Calculations with r2SCAN in VASP give the net spin moments per atom of the 7 crystals of space group Amm2 listed here. The crystal structures had been relaxed with PBE+U before these calculations. Unlike the other columns, the mean atomic mass is not calculated but taken from the formula of each crystal.

```
crystal     net moment per atom (μB)  mean atomic mass (u)
Mn6OF11                        1.056                    31
Mn2CoO5                        0.750                    31
Sr6V3FeO14                     0.286                    40
SrNi2PbO6                      0.175                    51
ZnNi7O8                        0.124                    38
Na2Co2C3O9                     0.000                    21
SrTa4V2O16                     0.000                    51
```

There is no obvious connection here between the net spin moment per atom and the mean atomic mass.

Whether every one of these crystals can actually be made is not something these calculations reveal. Some are known only on paper.